## How films with (001) faces differ in ionisation energy, minimum direct gap and electron affinity

Calculations with PBE in VASP 6.6.1 give the ionisation energy, minimum direct gap and electron affinity of 7 films with (001) faces, collected in the table below. These values rest on structures that had already been relaxed with a different method, r2SCAN.

```
crystal         crystal structure             film  ionisation energy (eV)  minimum direct gap (eV)  electron affinity (eV)
ZrHfO4(001)               P-42_1m            6.4 Å                     6.3                      4.0                   2.291
HfO2(001)                    Pbca           10.1 Å                     7.2                      3.8                   3.503
LuVO4(001)                 I4_1/a            8.2 Å                     7.4                      2.6                   4.816
Sc2TaNbO8(001)               Immm           10.3 Å                     7.0                      2.0                   4.937
InI(001)                     Cmcm           11.7 Å                     5.3                      1.8                   3.499
Si(001)                   diamond  8.2 Å, H-capped                     5.1                      1.5                   3.660
YSc4N5(001)                  I4/m            9.1 Å                     3.4                      0.2                   3.184
```

Looking at minimum direct gap alone, ZrHfO4(001) leads with 4.0 eV, and YSc4N5(001) trails with 0.2 eV. As a rule, ionisation energy and minimum direct gap rise together in this table. The tendency has exceptions, among them LuVO4(001) and ZrHfO4(001). Although the ionisation energy of LuVO4(001) is higher, at 7.4 eV against 6.3 eV, its minimum direct gap is smaller: 2.6 eV against 4.0 eV. For minimum direct gap, the 4 crystals that contain oxygen average 3.1 eV, against 1.2 eV for the others.